These are my r2SCAN results from the unnamed code for 10 point defects in crystals that contain silver, listing the distance to the site's neighbours and density of states near the Fermi level of each.

\begin{tabular}{lrrrr}
\hline
crystal & crystal structure & defect & mean distance to neighbours (Å) & DOS within 0.4 eV of the Fermi level (states/eV per atom) \\
\hline
CuAg5Sn2 & Pm & 12.5\% Pb & 3.020 & 0.252 \\
Ag3Au & I4/mmm & Hg-doped, cell of 32 atoms & 2.935 & 0.256 \\
Al3Cu3Ag & R3m & 8.33\% Sn & 2.874 & 0.287 \\
InAg6Sn & P4/mmm & Hg-doped, cell of 32 atoms & 2.976 & 0.292 \\
Al2CuAg & P-6m2 & 11.1\% In & 2.905 & 0.302 \\
BaAg2Ge2 & I4/mmm & 10\% Ga & 2.658 & 0.369 \\
Ag3Pt & Cu3Au type & Ni-doped, cell of 32 atoms & 2.824 & 0.398 \\
Al4CoAg & R-3m & Ga-doped, cell of 24 atoms & 2.618 & 0.424 \\
CoCu2Ag & P3m1 & 11.1\% Fe & 2.670 & 0.450 \\
Ni2AgSn & R-3m & 25\% Cu, +1.6\% biaxial strain in the (111) plane & 2.558 & 0.579 \\
\hline
\end{tabular}

Of all the entries, Ni2AgSn with 25% Cu comes out with the highest density of states near the Fermi level (0.579 states/eV per atom), while the lowest density of states near the Fermi level belongs to CuAg5Sn2 with 12.5% Pb (0.252 states/eV per atom). I see a tendency for a larger distance to the site's neighbours to come with a lower density of states near the Fermi level, with a few entries that don't follow it. It doesn't hold for every pair. For Hg-doped InAg6Sn I get a distance to the site's neighbours of 2.976 Å and a density of states near the Fermi level of 0.292 states/eV per atom, for Hg-doped Ag3Au a distance to the site's neighbours of 2.935 Å and a density of states near the Fermi level of 0.256 states/eV per atom, so Hg-doped InAg6Sn has the larger distance to the site's neighbours but its density of states near the Fermi level is higher.